## Computed change in volume per atom, density of states near the Fermi level and distance to the site's neighbours for point defects in crystals that contain rhodium

We calculated the change in volume per atom, density of states near the Fermi level and distance to the site's neighbours of 13 point defects in crystals that contain rhodium with r2SCAN, using VASP 6.6.1, and collected the results in the table below.

| crystal | crystal structure | defect | change in volume (%) | DOS within 0.4 eV of the Fermi level (states/eV per atom) | mean distance to neighbours (Å) |
|---|---|---|---|---|---|
| RhRu | P-3m1 | 6.25% Pt | 0.34 | 1.17 | 2.7159 |
| RhRu7 | P-6m2 | 14.3% Mn | -2.52 | 0.93 | 2.6058 |
| RhRu9 | P-6m2 | 11.1% Pd | 1.00 | 0.91 | 2.7352 |
| HfRh3 | Cu3Au type | Sc-doped, cell of 32 atoms | -0.05 | 0.83 | 2.7734 |
| NbRh3 | Cu3Au type | 16.7% Pd | 0.90 | 0.61 | 2.7441 |
| BaRh2As2 | I4/mmm | Al-doped, cell of 25 atoms | 0.45 | 0.60 | 2.4306 |
| Ti2Ga2PtRh | P-6m2 | 16.7% Nb | 0.66 | 0.55 | 2.8445 |
| InRh | CsCl type | Pb-doped, cell of 32 atoms | 0.70 | 0.53 | 2.7872 |
| Rh2As | antifluorite | 25% Sb | 4.21 | 0.39 | 2.5664 |
| Al4RhIr | P4/mmm | Ni-doped, cell of 24 atoms | -0.98 | 0.31 | 2.5535 |
| Al2CuRh | Pmm2 | Zn-doped, cell of 24 atoms | 1.07 | 0.29 | 2.6298 |
| Al2RhRu | P4/mmm | 12.5% Au | 0.86 | 0.28 | 2.6599 |
| Al2CoRh | P4/mmm | 25% Pd | 1.07 | 0.28 | 2.7379 |

- Of all entries, Ti2Ga2PtRh with 16.7% Nb has the largest distance to the site's neighbours (2.8445 Å) and Al-doped BaRh2As2 the smallest distance to the site's neighbours (2.4306 Å).
- Knowing the distance to the site's neighbours of a crystal in this table says little about its density of states near the Fermi level.
- The distance to the site's neighbours of RhRu9 with 11.1% Pd (2.7352 Å) is close to that of Al2CoRh with 25% Pd (2.7379 Å). Their density of states near the Fermi level, however, differs clearly, at 0.91 states/eV per atom against 0.28 states/eV per atom.